**Record of band gap and electron affinity for films that contain aluminium**

Below: band gap and electron affinity for 9 films that contain aluminium, as calculated with PBE+D3(BJ) in CP2K 2026.2. Before these runs, the structures had been relaxed using PBE.

```
crystal             crystal structure   film  band gap (eV)  electron affinity (eV)
LiAlS2(11-20)                     R3m  3.8 Å           3.55                   3.107
LiAlO2(11-20)                    R-3m  7.1 Å           3.26                   2.400
Al2InAs2P(100)                   Imm2  4.1 Å           1.94                   3.736
Al2Ga2InAs5(010)                   Cm  4.1 Å           1.73                   3.626
AlIn4P5(100)                      I-4  9.3 Å           1.06                   3.318
Al2In3Sb3As2(100)                Imm2  4.4 Å           1.05                   3.895
Al3Ga2SbAs4(11-20)                R3m  8.3 Å           1.01                   3.950
AlGaPN(11-20)                     R3m  5.3 Å           0.65                   4.602
Al4GaP5(11-20)                    R3m  5.8 Å           0.48                   5.163
```

Crystals with a larger band gap mostly had a smaller electron affinity. One case ran the other way: Al2InAs2P(100), with the larger band gap (1.94 eV against 1.06 eV for AlIn4P5(100)), had an electron affinity of 3.736 eV, larger than the 3.318 eV of AlIn4P5(100). Mean electron affinity: 4.335 eV for the 4 crystals that contain gallium, 3.291 eV for the others. Al4GaP5(11-20) came out with the largest electron affinity (5.163 eV), while LiAlO2(11-20) had the smallest electron affinity (2.400 eV).